For 6 crystals of space group C2/m that contain selenium, the following table gives the mean nearest-neighbour distance and density as calculated with rVV10 in VASP.

| crystal | mean nearest-neighbour distance (Å) | density (g/cm³) |
|---|---|---|
| SnPb3Se4 | 2.818 | 6.83 |
| PbSe | 2.871 | 7.27 |
| GePb3Se4 | 2.726 | 6.74 |
| TiSn2Se2S4 | 2.573 | 4.48 |
| SbSe2 | 2.594 | 5.42 |
| TiNb2SnSe4S4 | 2.569 | 4.97 |

Where the density is higher, the mean nearest-neighbour distance is mostly larger too. The tendency does not hold for TiNb2SnSe4S4 and TiSn2Se2S4. With 4.97 g/cm³ against 4.48 g/cm³, TiNb2SnSe4S4 has the higher density, yet its mean nearest-neighbour distance is smaller: 2.569 Å against 2.573 Å. The mean nearest-neighbour distance is largest for PbSe, at 2.871 Å, and smallest for TiNb2SnSe4S4, at 2.569 Å.